For 17 films that contain magnesium, the minimum direct gap and ionisation energy were calculated with VASP 6.6.1 at the HSE06 level and are given in the table. The geometries were taken from earlier relaxations with r2SCAN.

| crystal | crystal structure | film | minimum direct gap (eV) | ionisation energy (eV) |
|---|---|---|---|---|
| MgH2(001) | rutile | 18.0 Å | 4.999 | 6.1 |
| Mg5ZnO6(010) | Cmmm | 12.7 Å | 4.930 | 5.5 |
| MgO(11-20) | wurtzite | 6.6 Å | 4.559 | 6.7 |
| MgSc2GeO6(010) | P2_1/c | 8.0 Å | 4.529 | 7.3 |
| MgSe(11-20) | – | 8 Å, Se at the surface | 3.859 | 6.9 |
| MgZnCd3Te5(11-20) | R3m | 4.5 Å | 2.955 | 6.0 |
| Mg2Zn2CdTe5(010) | Imm2 | 8.9 Å | 2.728 | 6.0 |
| Mg2Cd3Te5(11-20) | R3m | 6.9 Å | 2.584 | 5.9 |
| MgGeP2(010) | Pna2_1 | 16.3 Å | 2.411 | 5.9 |
| MgCdAsCl(11-20) | P3m1 | 4.4 Å | 2.329 | 5.9 |
| MgS2(11-20) | R-3m | 21.9 Å | 2.259 | 5.8 |
| CaMg2Sb2(10-11) | P-3m1 | 10.6 Å | 1.745 | 5.3 |
| MgCd3O4(010) | Amm2 | 12.9 Å | 1.685 | 6.3 |
| MgPb3S4(10-10) | R-3m | 3.5 Å | 1.061 | 4.9 |
| MgNb2S4(100) | Pnnm | 5.7 Å | 0.805 | 4.4 |
| Mg2Si(311) | antifluorite | 11.4 Å | 0.454 | 3.8 |
| MgScGa(110) | half-Heusler | 6.8 Å | 0.205 | 4.1 |

MgSc2GeO6(010) has the highest ionisation energy (7.3 eV) and Mg2Si(311) the lowest (3.8 eV). Crystals with a higher ionisation energy mostly also have a larger minimum direct gap. The trend is broken by MgCd3O4(010) and Mg5ZnO6(010). With 6.3 eV, MgCd3O4(010) has a higher ionisation energy than Mg5ZnO6(010) with 5.5 eV, but the minimum direct gap of MgCd3O4(010) (1.685 eV) is smaller than that of Mg5ZnO6(010) (4.930 eV).